We consider 12 crystals that contain aluminium. Their density and volume per atom were computed in the unnamed plane-wave code at the PBE level and are listed below. The column for mean atomic mass is taken from the formula alone, not from the calculations. Calculated with PBE, volumes are usually slightly too large. This makes the densities slightly too low.

```
crystal	density (g/cm³)	mean atomic mass (u)	volume per atom (Å³)
Al4BSbP2 (P-42m)	3.00	37.8	20.95
Al3BP4 (I-42m)	2.45	27.0	18.27
AlO2 (P6/mmm)	3.56	19.7	9.16
AlP2 (Fddd)	3.14	29.6	15.67
Al2O3 (Pmm2)	3.44	20.4	9.83
Al4Ni (I4/m)	3.77	33.3	14.68
AlC2 (Cmme)	2.40	17.0	11.75
AlO2 (Cmmm)	2.30	19.7	14.17
CaAl2Sb2 (P-3m1)	4.26	67.5	26.31
Al4Ru3 (P4/mmm)	6.44	58.7	15.14
Ti2BeAlB (P3m1)	3.47	28.5	13.63
Al2B2N (I4/mmm)	2.66	17.9	11.19
```

On the whole, the volume per atom is larger where the mean atomic mass is higher. This is a tendency, not a law. Not every pair follows this. Al4Ni has a mean atomic mass of 33.3 u, and Al3BP4 one of 27.0 u. The volume per atom of Al4Ni is smaller, however, at 14.68 Å³ compared with 18.27 Å³.